**Computed lattice parameter a and formation energy for crystals of space group Fm-3m that contain sulfur**

For 6 crystals of space group Fm-3m that contain sulfur, the lattice parameter a and formation energy come from calculations with r2SCAN in the unnamed plane-wave code. The table collects them.

```
crystal     a (Å)  formation energy (eV/atom)
La2TiNiS6  9.2739                      −1.587
La2TiFeS6  9.2247                      −1.577
La2TiCuS6  9.3603                      −1.535
La2TiPtS6  9.4706                      −1.459
Sr2MgReS6  9.5902                      −1.195
Ba2AlOsS6  9.5189                      −1.168
```

As a tendency, the lattice parameter a is larger in crystals whose formation energy is higher. La2TiFeS6 and La2TiNiS6 break the tendency. With −1.577 eV/atom, La2TiFeS6 has a higher formation energy than La2TiNiS6, which has −1.587 eV/atom. Yet the lattice parameter a of La2TiFeS6, 9.2247 Å, is smaller than that of La2TiNiS6, 9.2739 Å. Sr2MgReS6 has the largest lattice parameter a in the table, 9.5902 Å. La2TiFeS6 has the smallest, 9.2247 Å.